Crystals that contain strontium: elastic constant C13, bulk modulus and volume per atom

For 16 crystals that contain strontium, the table gives the elastic constant C13, bulk modulus and volume per atom as calculated in MACE at the MACE-MPA-0 level.

```
crystal      structure  C13 (GPa)  bulk modulus (GPa)  volume per atom (Å³)
BaSr3Sb2O         I4mm      20.68                38.3                 32.15
BaSr2CaSb2O       I4mm      20.20                34.9                 31.38
Sr2CaSe3         P-3m1      28.46                44.8                 29.68
SrZn2AsP          P3m1      38.82                62.5                 21.99
SrAu2SnO4        P-3m1      48.49                57.5                 17.75
SrTiO2             R3m      38.51                80.2                 16.75
BaSrIrO4          I4mm      75.24               113.2                 15.11
SrTiN2          P4/nmm      60.52               113.5                 14.93
Sr2ScNbO6       P4/mmm      74.52               147.2                 13.82
BaSrTa2O6       P4/mmm      95.67               171.2                 13.75
Sr2AlBiO6       P4/mmm      69.34               126.9                 13.48
BaSrTiNbO6      P4/nmm      96.96               163.9                 13.39
Sr3Ti2SnO9       P-3m1      98.38               161.2                 12.74
Sr2InPO6        P4/mmm      59.25               120.3                 12.64
SrZrAl2O6        P-3m1     126.90               149.0                 12.41
SrAl2SnO6           R3      63.60               153.2                 11.13
```

The elastic constant C13 is highest for SrZrAl2O6, at 126.90 GPa, and lowest for BaSr2CaSb2O, at 20.20 GPa. The bulk modulus and the elastic constant C13 tend to rise together: a higher bulk modulus usually comes with a higher elastic constant C13. BaSrTa2O6 and SrZrAl2O6 run counter to this tendency. The bulk modulus of BaSrTa2O6 (171.2 GPa) exceeds that of SrZrAl2O6 (149.0 GPa), whereas the elastic constant C13 of BaSrTa2O6 (95.67 GPa) is lower than that of SrZrAl2O6 (126.90 GPa). Also compare SrAl2SnO6 with BaSrIrO4. Although the bulk modulus of SrAl2SnO6 is higher (153.2 GPa versus 113.2 GPa), its elastic constant C13 is lower (63.60 GPa versus 75.24 GPa). Sr2ScNbO6 and SrZrAl2O6 share almost the same bulk modulus (147.2 GPa and 149.0 GPa). The elastic constant C13 still differs clearly, 74.52 GPa for Sr2ScNbO6 against 126.90 GPa for SrZrAl2O6.